The elastic constant C13, Debye temperature, elastic constant C44 and density of crystals of space group I-4

This table holds calculated values of the elastic constant C13, Debye temperature, elastic constant C44 and density for 14 crystals of space group I-4, obtained with PET-OMat-S in UPET.

| crystal | C13 (GPa) | elastic Debye temperature (K) | C44 (GPa) | density (g/cm³) |
|---|---|---|---|---|
| GaCuHg2Te4 | 32 | 169.38 | 24 | 6.729 |
| Cd4HgTe5 | 29 | 148.27 | 18 | 5.861 |
| ZnAg2GeTe4 | 33 | 172.38 | 21 | 5.693 |
| InAg2BSe4 | 45 | 203.43 | 21 | 5.650 |
| ZnCuAgSiTe4 | 37 | 203.69 | 27 | 5.550 |
| AlInCu2Te4 | 38 | 206.41 | 27 | 5.475 |
| BaCaWMoO8 | 42 | 286.08 | 21 | 5.206 |
| ScTlAg2S4 | 47 | 161.06 | 14 | 4.846 |
| CdCuGe2P4 | 57 | 317.75 | 40 | 4.396 |
| NaAl2AgTe4 | 29 | 147.29 | 13 | 4.342 |
| Al2GaBN4 | 154 | 921.79 | 192 | 4.128 |
| BAsO4 | 44 | 507.97 | 56 | 3.445 |
| BeSO4 | 26 | 567.16 | 46 | 2.362 |
| Li4VO4 | 50 | 451.34 | 30 | 2.052 |

The density is highest for GaCuHg2Te4, at 6.729 g/cm³, and lowest for Li4VO4, at 2.052 g/cm³. In most cases, a crystal with a higher Debye temperature has a lower density.

Compared with NaAl2AgTe4, InAg2BSe4 has a higher Debye temperature, 203.43 K against 147.29 K, but a density that is higher, 5.650 g/cm³ against 4.342 g/cm³. For the crystals that contain oxygen, 4 in number, the mean density is 3.266 g/cm³, while the remaining crystals average 5.267 g/cm³.